Calculated values of surface energy, density of states near the Fermi level and work function across films with (11-20) faces

Using PBE as implemented in VASP, we computed the surface energy, density of states near the Fermi level and work function of 14 films with (11-20) faces. The table below summarizes these values.

\begin{tabular}{lrrrrr}
\hline
crystal & crystal structure & film & surface energy (J/m²) & DOS within 0.2 eV of the Fermi level (states/eV per atom) & work function (eV) \\
\hline
Mg2Sn2As3(11-20) & R3m & 10.1 Å & 0.34 & 0.16 & 4.18 \\
Li2Zn(11-20) & R3m & 5.7 Å & 0.49 & 0.40 & 2.93 \\
HfTiSbP(11-20) & P6\_3mc & 3.7 Å & 1.07 & 0.69 & 4.62 \\
Ga3CoCu(11-20) & P3m1 & 4.1 Å & 1.08 & 0.66 & 4.44 \\
Al3PtIr(11-20) & P3m1 & 4.2 Å & 1.56 & 0.74 & 4.63 \\
HfTaN2(11-20) & P-6m2 & 9.1 Å & 2.31 & 0.48 & 4.10 \\
AlCuAg(11-20) & R3m & 7.2 Å & 0.92 & 0.39 & 4.39 \\
AlWCN(11-20) & P3m1 & 7.8 Å & 1.67 & 0.33 & 4.17 \\
WC(11-20) & WC type & 10.2 Å & 3.75 & 0.37 & 4.65 \\
LiAuSn(11-20) & P6\_3/mmc & 7.1 Å & 0.65 & 0.45 & 4.21 \\
CaSi2(11-20) & CdI2 type & 5.8 Å & 0.80 & 0.51 & 4.01 \\
ScSb3Te2Se(11-20) & R3m & 6.2 Å & 0.11 & 0.42 & 4.64 \\
Zr2CS(11-20) & P6\_3/mmc & 5.1 Å & 2.14 & 0.46 & 3.43 \\
ZnCd(11-20) & WC type & 10.2 Å & 0.41 & 0.32 & 3.97 \\
\hline
\end{tabular}

Sorting the crystals by density of states near the Fermi level brings no visible order to their work function. The largest work function in the table belongs to WC(11-20) (4.65 eV), and the smallest belongs to Li2Zn(11-20) (2.93 eV).